This table covers 13 films that contain gallium. For each one it gives the band gap and electron affinity. We calculated these with LDA, using VASP. The crystal structures were relaxed with PBEsol before these calculations.

```
crystal          crystal structure    film  band gap (eV)  electron affinity (eV)
Al4GaAs5(100)                 Imm2   4.0 Å           1.79                    3.95
Ga4InP5(11-20)                 R3m   7.8 Å           1.12                    4.38
GaBSb2(11-20)                  R3m   8.0 Å           0.27                    4.59
ScGaN2(11-20)                 P3m1   6.7 Å           1.98                    2.79
GaInTe5(100)                   I-4   7.9 Å           1.12                    4.36
LiGaS2(010)                 Pna2_1  11.8 Å           2.78                    3.78
AlGaSbAs(11-20)               P3m1   4.2 Å           1.54                    4.06
GaInSbAs(11-20)                R3m  10.8 Å           0.47                    4.40
GaSb(11-20)               wurtzite  12.9 Å           0.63                    4.18
ScGaHgO4(11-20)                R3m   6.7 Å           1.64                    5.00
Al5GaN6(10-10)                P31m  14.1 Å           2.96                    3.19
GaAlAs2(11-20)                P3m1  16.0 Å           1.02                    4.28
GaAlN2(11-20)                 P3m1   9.4 Å           2.31                    3.82
```

Crystals with a larger band gap mostly have a smaller electron affinity. This is a trend, not a strict rule. Compare ScGaHgO4(11-20) with GaSb(11-20). The band gap is larger for ScGaHgO4(11-20) (1.64 eV) than for GaSb(11-20) (0.63 eV). But the electron affinity of ScGaHgO4(11-20) (5.00 eV) is larger than that of GaSb(11-20) (4.18 eV). The electron affinity is largest for ScGaHgO4(11-20), at 5.00 eV. It is smallest for ScGaN2(11-20), at 2.79 eV.